**Net spin moment per atom, mean nearest-neighbour distance and surface energy of selected films with (100) faces**

Below are 8 films with (100) faces with their net spin moment per atom, mean nearest-neighbour distance and surface energy. The values come from PBE calculations in VASP.

```
crystal	crystal structure	film	net moment per atom (μB)	mean nearest-neighbour distance (Å)	surface energy (J/m²)
NbVO4(100)	Imm2	6.0 Å	0.3	1.85	0.4
TiVO4(100)	I-4m2	5.7 Å	0.1	1.85	0.5
TaVO4(100)	Cmmm	13.2 Å	0.3	1.93	0.9
PrAg2Si2(100)	I4/mmm	4.2 Å	0.5	2.57	1.2
MoO2(100)	P4_2/mnm	4.7 Å	0.5	1.91	1.2
Fe2As(100)	P4/nmm	5.5 Å	1.6	2.44	1.4
Ni2Pt(100)	Immm	4.0 Å	0.7	2.45	2.1
FeNiPt(100)	Imm2	4.0 Å	1.4	2.47	2.1
```

Compare Fe2As(100) and Ni2Pt(100): the mean nearest-neighbour distance is 2.44 Å and 2.45 Å, practically the same, but the surface energy is 1.4 J/m² and 2.1 J/m². Where the mean nearest-neighbour distance is larger, the surface energy is mostly higher too. The tendency does not hold for PrAg2Si2(100) and Ni2Pt(100). Although PrAg2Si2(100) has the larger mean nearest-neighbour distance of the two (2.57 Å, 2.45 Å), its surface energy of 1.2 J/m² is lower than the 2.1 J/m² of Ni2Pt(100).